Computed band gaps for crystals that contain rubidium

Here are the calculated band gaps of 6 crystals that contain rubidium. Method: revPBE, run in FLEUR. All crystal structures had been relaxed with PBE before these calculations. The mean atomic mass was not computed. It is taken from each formula.

| crystal | band gap (eV) | mean atomic mass (u) |
|---|---|---|
| Rb2Sn2H5Br (P4/mmm) | 0.00 | 49 |
| Rb2Sn2O3 (R-3m) | 1.31 | 65 |
| Rb2PdCl6 (Fm-3m) | 1.35 | 54 |
| RbKSn2O3 (R-3m) | 1.35 | 59 |
| RbAu3Se2 (P-3m1) | 1.82 | 139 |
| RbMgF3 (cubic perovskite) | 7.15 | 33 |

Knowing the band gap of a crystal here does not tell much about its mean atomic mass.